## Computed density and volume per atom for a set of crystals that contain indium

Here you find 15 crystals that contain indium with their density and volume per atom, each calculated with PET-OMat-S in UPET.

```
crystal        structure  density (g/cm³)  volume per atom (Å³)
InSb                Pa-3             5.95                 33.00
La3In         Cu3Au type             6.76                 32.65
In2Bi           P6_3/mmc             8.19                 29.64
Y2In            P6_3/mmc             5.71                 28.39
AlIn5P6             Pmm2             4.29                 25.37
InCuTe2             R-3m             7.14                 25.22
GaInAsP               P1             4.82                 25.04
AlInAu2Sb4          P222             8.61                 24.66
AlGa2InS6             Cm             3.77                 20.85
ZrInCoAu            P4mm            10.49                 18.29
Ba3In2O6          I4/mmm             6.17                 18.06
In2Co3Pd3Sn2        Pmm2             9.04                 17.69
In2Ni2AgAu         P-6m2            10.59                 17.04
ScInO3            I4/mcm             5.28                 13.07
Zn2GaInO5       P6_3/mmc             5.95                 12.27
```

Knowing the volume per atom of a crystal here tells you little about its density. Two numbers fix the density: the mean atomic mass and the volume per atom. Dividing the first (in u) by the second (in Å³) and multiplying by 1.6605 yields g/cm³. The mean density is 9.90 g/cm³ for the 3 crystals that contain gold and 6.09 g/cm³ for the rest.